**Calculated density, volume per atom and formation energy for crystals of space group I4/mcm that contain gallium**

The table lists density, volume per atom and formation energy for 8 crystals of space group I4/mcm that contain gallium. All values were calculated with PET-OMAD-S in UPET 0.3.1.

```
crystal,density (g/cm³),volume per atom (Å³),formation energy (eV/atom)
Hf2Ga,12.345,19.13,-0.4456
La3GaIn4,7.160,27.42,-0.5134
GaTlSe2,7.085,25.31,-0.5340
Zr2Ga,7.084,19.70,-0.5043
GaInTe2,6.419,28.44,-0.2681
GaTlS2,6.125,22.92,-0.6104
GaInSe2,5.778,24.61,-0.4696
GaS,4.244,19.91,-0.4975
```

In this table, density and volume per atom show no clear relation. Density comes from mean atomic mass over volume per atom. Taking u and Å³, the factor 1.6605 converts the result to g/cm³.